Calculated band gap, ionisation energy and electron affinity of films with (100) faces

This table holds calculated band gap, ionisation energy and electron affinity for 9 films with (100) faces. The calculations were done in GPAW at the HSE06@PBE level. We took the crystal structures from an earlier relaxation with PBE.

```
crystal        crystal structure                     film  band gap (eV)  ionisation energy (eV)  electron affinity (eV)
In3SbAsP(100)                  –   9 Å, As at the surface          1.056                     5.0                    3.95
Si2Sn(100)                 I-4m2          4.1 Å, H-capped          2.046                     5.2                    3.18
Al3B2P5(100)                Imm2                    7.2 Å          1.683                     6.0                    4.29
Al2GaP3(100)               I-4m2                    7.8 Å          2.139                     6.1                    3.98
GaAlN2(100)                    –  10 Å, Al at the surface          3.592                     6.8                    3.18
LiAg3Cl4(100)               C2/m                   12.8 Å          3.081                     7.2                    4.08
InHO2(100)                Pmn2_1                   10.0 Å          3.044                     7.8                    4.77
CdSO4(100)                Pmn2_1                   13.2 Å          4.588                     9.0                    4.40
SnO2(100)                 rutile                    7.2 Å          2.860                     9.2                    6.37
```

The ionisation energy ranges from 5.0 eV for In3SbAsP(100) to 9.2 eV for SnO2(100). There is a tendency for the ionisation energy to be higher when the electron affinity is larger. Compare Al3B2P5(100) with GaAlN2(100). The electron affinity of Al3B2P5(100) is larger (4.29 eV against 3.18 eV), while its ionisation energy is lower (6.0 eV against 6.8 eV), contrary to the tendency. The mean ionisation energy is 8.7 eV for the 3 crystals that contain oxygen and 6.0 eV for all others.